Calculations with PET-MAD-S 1.6 in UPET 0.3.1 were carried out for 15 crystals that contain palladium. The table lists the resulting elastic constant C44, density, formation energy and mean nearest-neighbour distance.

| crystal | C44 (GPa) | density (g/cm³) | formation energy (eV/atom) | mean nearest-neighbour distance (Å) |
|---|---|---|---|---|
| PdSnH6 (R-3) | 14.97 | 4.19 | 0.22 | 1.7165 |
| LiGaPdH6 (P-31c) | 38.88 | 4.04 | 0.06 | 1.7770 |
| Cs2AuPdF6 (Fm-3m) | 15.82 | 6.43 | -2.01 | 2.3114 |
| YPd3Ge (P4mm) | 33.96 | 8.64 | -0.79 | 2.5175 |
| LaPd3Se4 (Pm-3n) | 25.51 | 7.30 | -0.99 | 2.5665 |
| Cu4PdSn (F-43m) | 42.98 | 9.74 | -0.06 | 2.5722 |
| TaPdGe (P4/nmm) | 1.11 | 11.93 | -0.28 | 2.5944 |
| InPd2 (P6_3/mmc) | 18.84 | 10.83 | -0.55 | 2.6849 |
| NbPd (P4/nmm) | 70.42 | 9.98 | -0.34 | 2.7140 |
| Pd3Mo (I4/mmm) | 105.26 | 11.62 | -0.02 | 2.7256 |
| CdPdPtSb (P3m1) | 51.58 | 10.93 | -0.39 | 2.7342 |
| AuPdSnSb (P3m1) | 17.32 | 10.31 | -0.27 | 2.7609 |
| CuAgPdSn (F-43m) | 44.32 | 10.13 | -0.08 | 2.7640 |
| CuAgPdSb (F-43m) | 9.02 | 9.83 | 0.01 | 2.7985 |
| ZrPdPb2 (P4/nmm) | 22.80 | 11.28 | -0.33 | 2.9509 |

The elastic constant C44 was highest for Pd3Mo (105.26 GPa) and lowest for TaPdGe (1.11 GPa). The mean nearest-neighbour distance and the elastic constant C44 appeared unrelated for this set. InPd2 (2.6849 Å) and NbPd (2.7140 Å) were nearly equal in mean nearest-neighbour distance. The elastic constant C44, however, was 18.84 GPa for InPd2 and 70.42 GPa for NbPd.